### Crystals of two elements: volume per atom, density of states near the Fermi level, Fermi velocity and bulk modulus

VASP was used with r2SCAN+D3(BJ) for all entries. The table holds volume per atom, density of states near the Fermi level, Fermi velocity and bulk modulus. It covers 11 crystals of two elements.

| crystal | structure | volume per atom (Å³) | DOS within 0.2 eV of the Fermi level (states/eV per atom) | mean Fermi velocity (×10⁵ m/s) | bulk modulus (GPa) |
|---|---|---|---|---|---|
| SnTe2 | R-3m | 31.9 | 0.533 | 5.002 | 31.1 |
| TiTe2 | CdI2 type | 27.0 | 0.419 | 4.051 | 33.0 |
| InTe | rock salt | 29.6 | 0.455 | 9.927 | 49.0 |
| LaIn3 | Cu3Au type | 26.6 | 0.501 | 6.134 | 58.2 |
| SnSb | rock salt | 28.3 | 0.363 | 14.971 | 62.1 |
| RuSe2 | CdI2 type | 19.3 | 1.206 | 2.894 | 64.6 |
| In2Au | antifluorite | 23.2 | 0.327 | 12.042 | 74.6 |
| SnAs | rock salt | 23.3 | 0.297 | 15.494 | 78.6 |
| CuTe | rock salt | 19.9 | 0.472 | 9.747 | 85.0 |
| Ga2Au | antifluorite | 18.6 | 0.285 | 11.664 | 90.0 |
| Al2Au | antifluorite | 17.8 | 0.291 | 11.250 | 124.1 |

The volume per atom tends to go against the bulk modulus. Crystals whose bulk modulus is higher mostly have a volume per atom that is smaller. Not every pair fits. SnAs has the higher bulk modulus, 78.6 GPa compared with 64.6 GPa for RuSe2. Its volume per atom, 23.3 Å³, is larger than the 19.3 Å³ of RuSe2. Consider the crystals that contain gold. There are 3 of them. On average their bulk modulus is 96.2 GPa, against 57.7 GPa for the others.